For 10 crystals that contain tellurium, we calculated the volume per atom and formation energy with SevenNet-0 in SevenNet, and the results are collected in the table below. Unlike the other columns, the mean atomic mass is obtained from the formula rather than from the calculations.

| crystal | mean atomic mass (u) | volume per atom (Å³) | formation energy (eV/atom) |
|---|---|---|---|
| ZnSnPb6Te5Se3 (Amm2) | 144 | 31.68 | −0.43 |
| Ge3Sb2Te3Se3 (C2/m) | 98 | 28.81 | −0.14 |
| V4GaTe8 (F-43m) | 100 | 27.45 | −0.35 |
| GaInTeSe (Fmmm) | 98 | 29.52 | −0.41 |
| PbSb2Te4 (I-4m2) | 137 | 36.49 | −0.12 |
| Mg6Te5Se (C2/m) | 72 | 25.71 | −0.88 |
| Li2Zn3Te4 (P-43m) | 80 | 27.55 | −0.66 |
| Li4TeO5 (P-1) | 24 | 9.59 | −1.78 |
| Sr2CuTeO6 (I4/m) | 46 | 13.05 | −1.84 |
| Be3CdTe2S2 (Cmm2) | 57 | 21.18 | −0.54 |

Crystals with a higher mean atomic mass tend to have a higher formation energy as well. Exceptions do occur. ZnSnPb6Te5Se3 has a higher mean atomic mass than Ge3Sb2Te3Se3 (144 u against 98 u), yet its formation energy is lower (−0.43 eV/atom against −0.14 eV/atom). Of all entries, PbSb2Te4 has the highest formation energy (−0.12 eV/atom) and Sr2CuTeO6 the lowest (−1.84 eV/atom).